### The volume per atom, density and formation energy of crystals that contain arsenic

This table covers 17 crystals that contain arsenic. Their volume per atom, density and formation energy were obtained from calculations with r2SCAN+D3(BJ)-ATM in the unnamed plane-wave code.

| crystal | volume per atom (Å³) | density (g/cm³) | formation energy (eV/atom) |
|---|---|---|---|
| Ga3InSb3As (Amm2) | 28.55 | 5.55 | -0.196 |
| Ga4In4Bi3SbAs4 (R3m) | 29.45 | 6.30 | -0.205 |
| AlGaIn2Sb3As (Cm) | 29.96 | 5.31 | -0.260 |
| GaIn3Sb2AsP (Pm) | 28.99 | 5.47 | -0.266 |
| Ga3InAsN3 (Amm2) | 14.78 | 6.19 | -0.307 |
| In4SbAs3 (P-43m) | 29.77 | 5.62 | -0.313 |
| In7AsP6 (Cm) | 25.84 | 4.89 | -0.366 |
| AlGa2InAs4 (Amm2) | 23.90 | 5.05 | -0.446 |
| Ga2AsP (Pmn2_1) | 21.22 | 4.80 | -0.479 |
| Al4GaSbAs4 (R3m) | 23.76 | 4.19 | -0.498 |
| AlGa3As2P2 (Cm) | 21.29 | 4.37 | -0.528 |
| In2CuAsS2 (I-4m2) | 23.27 | 5.14 | -0.553 |
| Al6As5P (P31m) | 22.24 | 3.53 | -0.623 |
| CuAsCl4 (C2/m) | 22.96 | 3.38 | -0.641 |
| Ca3Ag3AsP2 (P3) | 20.06 | 5.34 | -0.906 |
| AlGaB10As2N10 (P1) | 12.48 | 2.74 | -0.960 |
| CaInAsO (P6_3mc) | 21.02 | 4.86 | -1.647 |

In most pairs of crystals, the one whose formation energy is higher also has the larger volume per atom. Take Ga3InAsN3 and In2CuAsS2. The formation energy of Ga3InAsN3 is higher, -0.307 eV/atom against -0.553 eV/atom, but its volume per atom, 14.78 Å³, is smaller than that of In2CuAsS2, 23.27 Å³. Although their formation energy is almost equal (-0.307 eV/atom for Ga3InAsN3, -0.313 eV/atom for In4SbAs3), the two crystals differ markedly in volume per atom, with 14.78 Å³ and 29.77 Å³. The mean volume per atom is 28.41 Å³ for the 6 crystals that contain antimony and 20.82 Å³ for all other crystals in the table.